## Lattice parameter a and Fermi velocity of crystals of the WC type

We report here the lattice parameter a and Fermi velocity of 9 crystals of the WC type, as calculated at the PBEsol level in VASP 6.6.1.

```json
[
  {"crystal": "TiNi", "a (Å)": 2.7434, "mean Fermi velocity (×10⁵ m/s)": 2.162},
  {"crystal": "TiRu", "a (Å)": 2.9002, "mean Fermi velocity (×10⁵ m/s)": 3.810},
  {"crystal": "VAl", "a (Å)": 2.7305, "mean Fermi velocity (×10⁵ m/s)": 3.568},
  {"crystal": "TaAl", "a (Å)": 2.9078, "mean Fermi velocity (×10⁵ m/s)": 5.797},
  {"crystal": "GeS", "a (Å)": 3.5315, "mean Fermi velocity (×10⁵ m/s)": 7.434},
  {"crystal": "NbAl", "a (Å)": 2.9123, "mean Fermi velocity (×10⁵ m/s)": 4.814},
  {"crystal": "BiP", "a (Å)": 3.8674, "mean Fermi velocity (×10⁵ m/s)": 8.296},
  {"crystal": "NbNi", "a (Å)": 2.7628, "mean Fermi velocity (×10⁵ m/s)": 4.056},
  {"crystal": "MgBi", "a (Å)": 3.6468, "mean Fermi velocity (×10⁵ m/s)": 10.138}
]
```

At 3.8674 Å, the lattice parameter a of BiP is the largest in the set. The smallest value, 2.7305 Å, belongs to VAl. Broadly speaking, the Fermi velocity follows the lattice parameter a: where one is larger, the other is usually higher. TiNi and VAl depart from this pattern: with 2.7434 Å against 2.7305 Å, TiNi has the larger lattice parameter a, yet its Fermi velocity of 2.162 ×10⁵ m/s is lower than the 3.568 ×10⁵ m/s found for VAl. The mean lattice parameter a is 2.8502 Å for the 3 crystals that contain aluminium and 3.2420 Å for those that do not.